For 9 films that contain silicon, the mean nearest-neighbour distance and density of states near the Fermi level were computed with PBE, using VASP. The results are given in the table.

| crystal | crystal structure | film | mean nearest-neighbour distance (Å) | DOS within 0.2 eV of the Fermi level (states/eV per atom) |
|---|---|---|---|---|
| La2CuSi(110) | P4/mmm | 10.3 Å | 3.013 | 0.79 |
| TiTaSiGe(100) | Pmmn | 5.4 Å | 2.560 | 0.84 |
| Ti2Si3Ge(100) | C2 | 8.5 Å | 2.556 | 0.49 |
| CaMnSi(100) | P4/nmm | 9.8 Å | 2.551 | 0.78 |
| Si2Ge3Pb(100) | I-4m2 | 4.1 Å | 2.546 | 0.54 |
| ZrSi2(001) | Cmcm | 3.7 Å | 2.491 | 0.56 |
| PdPtSi2(010) | Pmc2_1 | 12.1 Å | 2.417 | 0.48 |
| HfTiNi2Si4(100) | – | 8 Å, Hf at the surface | 2.416 | 0.40 |
| TaSiC2(11-20) | P6_3mc | 8.0 Å | 1.913 | 0.33 |

Crystals with a larger mean nearest-neighbour distance mostly have a higher density of states near the Fermi level as well, though this is a tendency and not a strict rule. The trend does not hold for Ti2Si3Ge(100) and ZrSi2(001). The mean nearest-neighbour distance is 2.556 Å for Ti2Si3Ge(100) and 2.491 Å for ZrSi2(001), while the density of states near the Fermi level is 0.49 states/eV per atom and 0.56 states/eV per atom respectively, so the density of states near the Fermi level of Ti2Si3Ge(100) is lower. Looking at the density of states near the Fermi level column, the largest value is 0.84 states/eV per atom for TiTaSiGe(100) and the smallest is 0.33 states/eV per atom for TaSiC2(11-20). Although the mean nearest-neighbour distance of CaMnSi(100) (2.551 Å) is close to that of Si2Ge3Pb(100) (2.546 Å), their densities of states near the Fermi level differ clearly, at 0.78 states/eV per atom and 0.54 states/eV per atom.